**Density of states near the Fermi level and work function of films with (11-20) faces**

For 13 films with (11-20) faces, the density of states near the Fermi level and work function were calculated with rVV10, using VASP, and the results are collected in the following table. Structural relaxation was carried out beforehand, with PBEsol.

<table>
<tr><th>crystal</th><th>crystal structure</th><th>film</th><th>DOS within 0.2 eV of the Fermi level (states/eV per atom)</th><th>work function (eV)</th></tr>
<tr><td>ZnPbPN(11-20)</td><td>P3m1</td><td>7.5 Å</td><td>0.17</td><td>5.127</td></tr>
<tr><td>WP(11-20)</td><td>WC type</td><td>11.2 Å</td><td>0.57</td><td>4.908</td></tr>
<tr><td>Ni2AsP(11-20)</td><td>P-6m2</td><td>3.5 Å</td><td>0.52</td><td>4.829</td></tr>
<tr><td>Ti2CoO3(11-20)</td><td>–</td><td>8 Å, Co at the surface</td><td>0.42</td><td>4.608</td></tr>
<tr><td>RuMo(11-20)</td><td>WC type</td><td>9.6 Å</td><td>1.03</td><td>4.568</td></tr>
<tr><td>TiWPC(11-20)</td><td>R3m</td><td>9.4 Å</td><td>0.65</td><td>4.548</td></tr>
<tr><td>NbN(11-20)</td><td>WC type</td><td>4.4 Å</td><td>0.97</td><td>4.101</td></tr>
<tr><td>TiO(11-20)</td><td>–</td><td>8 Å, Ti at the surface</td><td>0.77</td><td>4.085</td></tr>
<tr><td>Ti2SnO3(11-20)</td><td>–</td><td>8 Å, Sn at the surface</td><td>0.50</td><td>3.942</td></tr>
<tr><td>LaNi2Si(11-20)</td><td>R-3m</td><td>8.0 Å</td><td>0.81</td><td>3.939</td></tr>
<tr><td>Ca6Mg4N5(11-20)</td><td>–</td><td>9 Å, Mg at the surface</td><td>0.37</td><td>3.450</td></tr>
<tr><td>Sr4Ca6N5(11-20)</td><td>–</td><td>9 Å, Sr at the surface</td><td>0.41</td><td>2.601</td></tr>
<tr><td>Ba4Ca6N5(11-20)</td><td>–</td><td>9 Å, Ba at the surface</td><td>0.37</td><td>2.505</td></tr>
</table>

The work function does not follow the density of states near the Fermi level in any evident way here. Of the crystals in the table, 3 contain calcium. Their mean density of states near the Fermi level is 0.38 states/eV per atom, and that of the others 0.64 states/eV per atom.